### Computed densities of states near the Fermi level for crystals of space group P-6m2

We computed the densities of states near the Fermi level of 6 crystals of space group P-6m2 at the LDA level in Elk, and the table gathers the values. The crystal structures had been relaxed with rev-vdW-DF2 before these calculations. We include the mean atomic mass for reference. It is obtained from the formula, not computed.

| crystal | DOS within 0.2 eV of the Fermi level (states/eV per atom) | mean atomic mass (u) |
|---|---|---|
| HfReSe2S2 | 0.4 | 98 |
| ReWTe2Se2 | 0.4 | 131 |
| NbMoSe4 | 0.5 | 84 |
| ReWTe4 | 0.6 | 147 |
| CrWP2Cl2 | 0.8 | 61 |
| WMoAs2I2 | 0.9 | 114 |

Comparing the density of states near the Fermi level with the mean atomic mass, no clear trend emerges across these crystals. Averaged over the 3 crystals that contain selenium, the density of states near the Fermi level is 0.4 states/eV per atom. For the remaining crystals it is 0.8 states/eV per atom.